Calculations with EAM in LAMMPS provided the Debye temperature, minimum optical phonon frequency and Poisson's ratio of 11 crystals that contain nickel, which are presented in the following table.

```
crystal,structure,elastic Debye temperature (K),min. optical phonon at Γ (cm⁻¹),Poisson's ratio
CoNi2Cu,P4mm,431.4,144.7,0.301
FeCo2Ni4Pt,P4mm,358.6,116.1,0.342
Fe2CoNi4Pt,Pmm2,349.4,112.1,0.343
Al8CoNi7,Pmmm,504.0,110.9,0.306
Fe6Co5Ni,Pmmm,409.9,101.1,0.340
Ni2PdPt,Pmm2,238.7,84.1,0.405
Co2NiPt,Amm2,311.2,74.8,0.372
CoNi2Cu4,Imm2,401.6,72.5,0.293
Fe5Co2Ni3,P2/m,354.9,64.0,0.348
Fe3NiPdPt,Pmm2,287.3,58.2,0.368
Fe2Co3Ni3,Pmc2_1,395.8,56.7,0.332
```

Crystals with a higher Debye temperature tend to have a lower Poisson's ratio, although the trend is not without exceptions. An exception is Al8CoNi7. Its Debye temperature (504.0 K) is higher than that of CoNi2Cu4 (401.6 K), yet its Poisson's ratio, 0.306, is higher than the 0.293 of CoNi2Cu4.